### Crystals of space group P2_1: calculated formation energies

For 13 crystals of space group P2_1, the table reports formation energies as obtained from calculations with PBEsol. These calculations were carried out in VASP 6.6.1. The column of mean atomic masses is derived from the formulas, not from the calculations.

| crystal | formation energy (eV/atom) | mean atomic mass (u) |
|---|---|---|
| CoNiSi2 | −0.638 | 43.4 |
| Cd3Se3O10 | −1.012 | 45.9 |
| Cd3S3O10 | −1.344 | 37.1 |
| CoPdSiGe | −0.371 | 66.5 |
| PtRuSiGe | −0.442 | 99.2 |
| Ge5Pb | 0.179 | 95.1 |
| SnCO4 | −1.310 | 32.5 |
| Cd3Te3O10 | −1.127 | 55.0 |
| Sn2PN3 | 0.281 | 51.7 |
| YAlGaN3 | −1.233 | 37.9 |
| Ge4SnC | 0.293 | 70.2 |
| MnGaFeAs | −0.183 | 63.9 |
| Ni2Sb2PCl | −0.288 | 71.2 |

The formation energy ranges from −1.344 eV/atom for Cd3S3O10 to 0.293 eV/atom for Ge4SnC. The data show a tendency for the formation energy and the mean atomic mass to move together. A crystal with a higher formation energy mostly has a higher mean atomic mass. Sn2PN3 runs against this tendency when compared with PtRuSiGe. Its formation energy is higher, with 0.281 eV/atom as opposed to −0.442 eV/atom. Its mean atomic mass, however, is lower, with 51.7 u as opposed to 99.2 u.